Calculations with LAK in VASP gave the band gaps of 7 crystals of space group I-4 that contain arsenic. The table shows the results. The crystal structures had been relaxed with r2SCAN before these calculations. The formula alone gives the mean atomic mass. No calculation is needed for it.

| crystal | mean atomic mass (u) | band gap (eV) |
|---|---|---|
| Cd2GeSnAs4 | 89.5 | 0.375 |
| In4As2PN | 81.8 | 0.267 |
| Ga4As2PN | 59.2 | 1.192 |
| Al4GaAs5 | 55.2 | 2.139 |
| AlIn2AsN4 | 48.4 | 0.640 |
| Al4As2PN | 37.8 | 1.697 |
| ScAsO4 | 30.6 | 5.085 |

Crystals with a higher mean atomic mass mostly have a smaller band gap. An exception is Cd2GeSnAs4. Its mean atomic mass of 89.5 u is higher than the 81.8 u of In4As2PN. Its band gap of 0.375 eV is larger than the 0.267 eV of In4As2PN.